# Data brief on films with (110) faces: ionisation energy, band gap and electron affinity

For 11 films with (110) faces, I give the ionisation energy, band gap and electron affinity below. These are calculated values, obtained with HSE06@PBE as implemented in GPAW. Structures had been relaxed with PBE prior to these runs.

| crystal | crystal structure | film | ionisation energy (eV) | band gap (eV) | electron affinity (eV) |
|---|---|---|---|---|---|
| In2SbAs(110) | – | 9 Å, As at the surface | 4.99 | 0.95 | 4.0 |
| PbTe(110) | rock salt | 4.6 Å | 5.06 | 1.63 | 3.4 |
| ZnTe(110) | zinc blende | 13.1 Å | 5.68 | 2.30 | 3.4 |
| CdTe(110) | zinc blende | 7.0 Å | 5.72 | 2.11 | 3.6 |
| Ba2YTaO6(110) | Fm-3m | 6.0 Å | 6.13 | 3.58 | 2.5 |
| AgPS3(110) | C2/m | 5.7 Å | 6.50 | 2.75 | 3.7 |
| ZnBeSe2(110) | I-42d | 7.8 Å | 6.52 | 3.59 | 2.9 |
| Si4SeO7(110) | – | 12 Å, Se at the surface | 7.31 | 3.83 | 3.5 |
| SiS2(110) | – | 10 Å, S at the surface | 7.52 | 3.57 | 3.9 |
| Cd2As2O7(110) | C2/m | 11.1 Å | 8.61 | 3.47 | 5.1 |
| In2Ge2O7(110) | C2/m | 10.6 Å | 8.80 | 3.20 | 5.6 |

The band gap and the ionisation energy tend to rise together in this table. I note an exception in ZnBeSe2(110) and In2Ge2O7(110). The band gap is 3.59 eV for ZnBeSe2(110) and 3.20 eV for In2Ge2O7(110), and the ionisation energy is 6.52 eV and 8.80 eV, so the ionisation energy of ZnBeSe2(110) is lower. For the 4 entries that contain oxygen, the mean ionisation energy comes to 7.71 eV. For the others it is 6.00 eV. I find the highest ionisation energy for In2Ge2O7(110) (8.80 eV) and the lowest for In2SbAs(110) (4.99 eV).